# Computed mean nearest-neighbour distance and surface energy of films with (11-20) faces

This table holds 11 films with (11-20) faces. Its columns give the mean nearest-neighbour distance and surface energy. All values came from Tersoff calculations in LAMMPS 22 Jul 2025.

| crystal | crystal structure | film | mean nearest-neighbour distance (Å) | surface energy (J/m²) |
|---|---|---|---|---|
| ZnO(11-20) | wurtzite | 8.2 Å | 1.929 | 0.6 |
| SiC7(11-20) | P3m1 | 6.6 Å | 1.576 | 0.7 |
| Si4C(11-20) | R3m | 7.0 Å | 2.091 | 0.7 |
| Si7C(11-20) | R3m | 9.1 Å | 2.161 | 0.8 |
| GaAs(11-20) | wurtzite | 6.0 Å | 2.438 | 0.9 |
| SiC2(11-20) | P-3m1 | 5.8 Å | 1.578 | 0.9 |
| Si9C(11-20) | R3m | 7.4 Å | 2.160 | 1.0 |
| Si3C(11-20) | R3m | 16.5 Å | 2.007 | 1.2 |
| Si2C(11-20) | P3m1 | 8.0 Å | 1.944 | 1.4 |
| Si5C3(11-20) | P3m1 | 6.3 Å | 1.848 | 1.7 |
| SiC(11-20) | R-3m | 4.6 Å | 1.657 | 2.3 |

Mean nearest-neighbour distance and surface energy showed no clear relation in this table. Compare ZnO(11-20) with Si2C(11-20). Their mean nearest-neighbour distance values were close, 1.929 Å and 1.944 Å. Their surface energy values, 0.6 J/m² and 1.4 J/m², were clearly apart. The mean nearest-neighbour distance was largest for GaAs(11-20) (2.438 Å) and smallest for SiC7(11-20) (1.576 Å).